## Calculated values of volume per atom and estimated Vickers hardness across crystals of space group Amm2

Using UPET at the PET-OMat-S level, we calculated the volume per atom and estimated Vickers hardness of 12 crystals of space group Amm2. The results are tabulated below.

| crystal | volume per atom (Å³) | estimated Vickers hardness (GPa) |
|---|---|---|
| In4SbAs3 | 31.370 | 3 |
| In4SbAsP2 | 29.660 | 4 |
| Ga3InSbAs3 | 26.945 | 4 |
| Al3GaSb2As2 | 26.793 | 5 |
| Ga4SbAs3 | 25.368 | 5 |
| Al4SbAs3 | 25.160 | 5 |
| Ga4SbAs2P | 24.595 | 5 |
| Ga4SbAsP2 | 23.782 | 6 |
| Si5Ge2Sn | 22.881 | 7 |
| Si7Sn | 22.084 | 8 |
| Si7Ge | 20.768 | 9 |
| GaIn3N4 | 14.974 | 10 |

- In terms of estimated Vickers hardness, the extremes are GaIn3N4 (10 GPa) and In4SbAs3 (3 GPa).
- There is a broad tendency for a larger volume per atom to go with a lower estimated Vickers hardness.
- Averaged over the 8 crystals that contain antimony, the estimated Vickers hardness is 5 GPa. The remaining crystals average 8 GPa.